The table lists the lattice parameter a and density of 7 crystals of the Cu3Au type, calculated with PBEsol in VASP 6.6.1.

| crystal | a (Å) | density (g/cm³) |
|---|---|---|
| ScRu3 | 3.879 | 9.9 |
| TiH3 | 2.854 | 3.6 |
| Fe3Ge | 3.584 | 8.7 |
| Mg3Cl | 4.595 | 1.9 |
| ZrH3 | 3.091 | 5.3 |
| Cu3Pt | 3.668 | 13.0 |
| HfH3 | 3.054 | 10.6 |

The largest lattice parameter a in the set belongs to Mg3Cl, at 4.595 Å, while TiH3 has the smallest lattice parameter a, at 2.854 Å. In this table, the lattice parameter a and the density vary largely independently of each other.